Please find below the lattice parameter c, mean nearest-neighbour distance and band gap of 7 crystals of space group P-31c, which I calculated with PBE in Quantum ESPRESSO.

| crystal | c (Å) | mean nearest-neighbour distance (Å) | band gap (eV) |
|---|---|---|---|
| CaLiAlF6 | 9.761 | 1.91 | 7.7 |
| CaLiGaF6 | 9.880 | 1.98 | 6.4 |
| CaLiInF6 | 9.995 | 2.11 | 5.5 |
| CaLiVF6 | 9.930 | 2.01 | 0.3 |
| SrGeTeS6 | 13.264 | 2.48 | 0.2 |
| Ta6CN2 | 9.892 | 2.17 | 0.0 |
| Ti2O3 | 9.739 | 2.03 | 0.0 |

In the table, SrGeTeS6 has the largest mean nearest-neighbour distance and CaLiAlF6 the smallest mean nearest-neighbour distance, with values of 2.48 Å and 1.91 Å respectively. The band gap and the mean nearest-neighbour distance tend to move in opposite directions: crystals with a larger band gap mostly show a smaller mean nearest-neighbour distance.

This does not hold for SrGeTeS6 and Ti2O3. The band gap of SrGeTeS6 is larger, at 0.2 eV against 0.0 eV, but its mean nearest-neighbour distance is larger, at 2.48 Å against 2.03 Å. The mean nearest-neighbour distance increases steadily down the group in the series CaLiAlF6 1.91 Å, CaLiGaF6 1.98 Å, CaLiInF6 2.11 Å.